## Crystals of space group Pmn2_1 that contain oxygen: band gap and mean nearest-neighbour distance

We look at 10 crystals of space group Pmn2_1 that contain oxygen. Their band gap and mean nearest-neighbour distance were calculated with LDA. The code was SIESTA 5.4.2.

| crystal | band gap (eV) | mean nearest-neighbour distance (Å) |
|---|---|---|
| Li3PO4 | 6.2 | 1.6824 |
| Li3VO4 | 4.0 | 1.7899 |
| HfTiO4 | 3.4 | 1.8674 |
| Li2CdSiO4 | 3.0 | 1.7729 |
| Li2CdGeO4 | 2.5 | 1.8583 |
| HfSnO4 | 2.1 | 2.0608 |
| SnSiO4 | 1.9 | 1.8538 |
| TaNbO5 | 1.7 | 1.8864 |
| WSnO5 | 0.7 | 1.8804 |
| NbRuO4 | 0.0 | 1.9321 |

Compare mean nearest-neighbour distance and band gap. In most cases, the crystal with the larger mean nearest-neighbour distance has the smaller band gap. Compare HfSnO4 with WSnO5. HfSnO4 has the larger mean nearest-neighbour distance: 2.0608 Å against 1.8804 Å. Its band gap is larger, though: 2.1 eV against 0.7 eV. The mean nearest-neighbour distance of HfTiO4 is 1.8674 Å. For WSnO5, it is 1.8804 Å, nearly the same. But the band gap values are 3.4 eV and 0.7 eV.